The following values of elastic constant C11, lattice thermal conductivity at 300 K and lattice parameter a for 11 crystals with the zinc-blende structure are calculated, not measured. The calculations used PET-OMat-S+D3(BJ) as implemented in UPET 0.3.1.

```
crystal  C11 (GPa)  lattice thermal conductivity at 300 K (W/(m K))   a (Å)
HgS           68.1                                              1.4  5.9203
CdSe          60.5                                              8.8  6.1231
GaAs         101.9                                             35.2  5.6851
AlSb          78.6                                             42.3  6.1540
ZnO          161.4                                             54.1  4.5948
InP           89.0                                             66.3  5.8919
AlAs         108.4                                             76.2  5.6699
AlP          130.4                                             95.7  5.4523
GaP          129.0                                            111.3  5.4449
AlN          297.2                                            320.8  4.3708
BN           760.7                                            800.1  3.6038
```

Crystals with a higher elastic constant C11 generally have a smaller lattice parameter a, though not without exception. The tendency does not hold for AlSb and HgS. Although AlSb has a higher elastic constant C11 (78.6 GPa, against 68.1 GPa for HgS), its lattice parameter a of 6.1540 Å is larger than the 5.9203 Å of HgS. The largest lattice parameter a here belongs to AlSb (6.1540 Å), and the smallest to BN (3.6038 Å).